# Table of calculated ionisation energy, electron affinity and minimum direct gap: films that contain oxygen

We calculate the ionisation energy, electron affinity and minimum direct gap of 10 films that contain oxygen with PBE, using Quantum ESPRESSO 7.5, and collect the values in the table below. All calculations use structures relaxed beforehand with LDA.

```
crystal       crystal structure    film  ionisation energy (eV)  electron affinity (eV)  minimum direct gap (eV)
GeO2(0001)               P3_221   7.5 Å                     8.1                   5.114                     3.07
SiO2(001)              P4_12_12   8.6 Å                     7.9                   4.157                     3.80
CaMoO4(001)              I4_1/a  11.1 Å                     7.3                   3.954                     3.35
TiO2(001)                rutile  14.6 Å                     6.0                   3.679                     2.35
YClO(101)                P4/nmm   6.6 Å                     6.4                   1.976                     4.47
ZrO2(100)              P4_2/nmc   8.9 Å                     5.0                   1.925                     3.10
HfO2(100)              P4_2/nmc   7.0 Å                     5.6                   1.804                     3.88
YAlO3(11-20)               P3m1   9.9 Å                     4.6                   1.788                     2.89
Al2O3(0001)                R-3c   6.5 Å                     6.7                   1.742                     4.95
BaCO3(001)                 Pnma  17.7 Å                     4.1                   0.811                     3.28
```

Of all entries, GeO2(0001) reaches the largest electron affinity (5.114 eV), while BaCO3(001) shows the smallest (0.811 eV). In general, the ionisation energy rises with the electron affinity, although not in every case. The tendency does not hold between ZrO2(100) and Al2O3(0001): the electron affinity is 1.925 eV for ZrO2(100) and 1.742 eV for Al2O3(0001), but the ionisation energy is 5.0 eV for ZrO2(100) and 6.7 eV for Al2O3(0001), so ZrO2(100) has the lower ionisation energy.